# Crystals of space group P3m1 that contain selenium: band gap and minimum optical phonon frequency

I ran r2SCAN calculations in GPAW on 7 crystals of space group P3m1 that contain selenium, and the table below collects their band gap and minimum optical phonon frequency.

| crystal | band gap (eV) | min. optical phonon at Γ (cm⁻¹) |
|---|---|---|
| CdHg2Se3 | 0.0 | 16.92 |
| Pb4TeSeS2 | 1.3 | 21.45 |
| Zn2HgTe2Se | 0.5 | 24.88 |
| Zn3HgSe2S2 | 1.2 | 28.22 |
| Mg3HgSe2S2 | 1.6 | 29.10 |
| Pb2TeSe | 1.3 | 31.35 |
| MgCuSeS | 0.0 | 65.12 |

Across this table, knowing the band gap says little about the minimum optical phonon frequency.